Calculated minimum direct gap, mean nearest-neighbour distance, minimum optical phonon frequency and maximum zone-centre phonon frequency without LO shift for crystals that contain bismuth

Below, the minimum direct gap, mean nearest-neighbour distance, minimum optical phonon frequency and maximum zone-centre phonon frequency without LO shift of 15 crystals that contain bismuth are shown. These values were obtained from rVV10 calculations in the unnamed plane-wave code.

```
crystal            minimum direct gap (eV)  mean nearest-neighbour distance (Å)  min. optical phonon at Γ (cm⁻¹)  max. phonon at Γ, no LO shift (cm⁻¹)
NbSn2BiO6 (Pmm2)                       1.7                               2.0778                          −167.30                                 820.0
Ca2NbBiO6 (Pmm2)                       1.9                               2.0684                          −135.15                                 755.5
Ba2TaBiO6 (Pmm2)                       2.3                               2.1520                            23.47                                 749.1
Sr2TaBiO6 (Pmm2)                       2.2                               2.1160                           −60.83                                 747.6
Ba2NbBiO6 (Pmm2)                       2.3                               2.1488                          −136.03                                 728.4
Sr2NbBiO6 (Pmm2)                       2.1                               2.1118                           −64.52                                 727.2
SiBiTe3 (R-3)                          0.4                               2.6514                            27.94                                 463.3
BiBrO (Pnma)                           2.7                               2.5096                            35.79                                 450.6
BiTeS2 (C2)                            0.5                               2.6500                            30.91                                 279.7
GeBi2Se4 (R3m)                         0.3                               2.8689                            31.37                                 188.4
Bi2Te2S (R-3m)                         0.1                               3.0699                            35.47                                 183.2
BiSb3Te2Se4 (Cm)                       0.2                               2.9591                            39.08                                 171.3
BiTeBr (P6_3mc)                        0.9                               3.1006                            20.16                                 157.1
Ge2BiSbTe5 (P3m1)                      0.5                               3.0150                           −57.12                                 155.9
SnBiSbTe4 (R3m)                        0.2                               3.1432                            30.19                                 147.5
```

The mean nearest-neighbour distance ranges from 2.0684 Å for Ca2NbBiO6 to 3.1432 Å for SnBiSbTe4. The maximum zone-centre phonon frequency without LO shift and the mean nearest-neighbour distance tend to move in opposite directions. A higher maximum zone-centre phonon frequency without LO shift is mostly found with a smaller mean nearest-neighbour distance. One exception is Ba2TaBiO6 compared with Sr2NbBiO6: Ba2TaBiO6 has the higher maximum zone-centre phonon frequency without LO shift of the two (749.1 cm⁻¹ against 727.2 cm⁻¹), yet its mean nearest-neighbour distance is larger (2.1520 Å against 2.1118 Å). A steady rise in mean nearest-neighbour distance is seen down the group: Ca2NbBiO6 2.0684 Å, Sr2NbBiO6 2.1118 Å, Ba2NbBiO6 2.1488 Å. Only one element is changed.

Negative values in the table stand for imaginary frequencies. Where such a value appears, the structure is not stable in the form given.